We have now calculated the minimum direct gaps for 12 crystals that contain hydrogen, using GLLB-SC in GPAW, and the results are collected in the table. Before these calculations, we relaxed all structures with PBEsol. The mean atomic mass needs no calculation, since the formula fixes it.

| crystal | structure | mean atomic mass (u) | minimum direct gap (eV) |
|---|---|---|---|
| ZnCdH2F2 | Cmmm | 36 | 2.727 |
| Ba2H3NO6 | P-62m | 32 | 4.331 |
| CaH2 | Pnma | 14 | 6.598 |
| MgHgH3F | Amm2 | 41 | 1.477 |
| SrGaGeH | P3m1 | 58 | 1.112 |
| AgHS | Pmc2_1 | 47 | 2.297 |
| PtH4 | I4_1md | 40 | 3.788 |
| PbH2 | Pnma | 70 | 2.154 |
| NaLi2AgH8N4 | C2 | 13 | 5.001 |
| AgHF2 | R-3m | 37 | 4.513 |
| MgH2 | rutile | 9 | 8.033 |
| NaZnHBr2 | Pmmm | 50 | 3.659 |

The minimum direct gap ranges from 1.112 eV for SrGaGeH up to 8.033 eV for MgH2. Where the mean atomic mass is higher, the minimum direct gap is usually smaller. PtH4 and ZnCdH2F2 go against this. The mean atomic mass of PtH4 is higher (40 u versus 36 u), but its minimum direct gap, 3.788 eV, is larger than the 2.727 eV of ZnCdH2F2.